Volume per atom and formation energy of crystals of two elements

For this exercise we take 19 crystals of two elements and tabulate their volume per atom and formation energy, values that were calculated with PBEsol+D3(BJ) using SIESTA.

```
crystal     structure  volume per atom (Å³)  formation energy (eV/atom)
Bi2Se3           R-3m                  27.2                       -0.42
CdF2         fluorite                  12.9                       -2.25
Al2O3             R3m                   9.0                       -3.07
CdF2           P3_121                  12.6                       -2.06
SiO2            I-4m2                  21.0                       -2.65
SbO2             C2/c                  12.5                       -1.31
SiC       zinc blende                  10.3                       -0.29
H4C5           P2_1/c                   8.8                        0.06
SrF2         fluorite                  15.5                       -4.22
GaSe         P6_3/mmc                  23.8                       -0.55
Ga2O3            Cmcm                   9.2                       -1.80
Ga2O3            C2/m                  10.5                       -1.99
InSb      zinc blende                  34.0                        0.00
SiO2           rutile                   7.8                       -2.88
Li2Se    antifluorite                  16.8                       -1.33
AlH3             Pnnm                   9.5                       -0.05
InTe              R3m                  33.4                       -0.23
MgO         rock salt                   9.3                       -2.95
RbF         rock salt                  21.1                       -2.96
```

The volume per atom is largest for InSb, at 34.0 Å³, and smallest for SiO2 (rutile), at 7.8 Å³. If we compare the formation energy with the volume per atom, no clear pattern emerges from these crystals.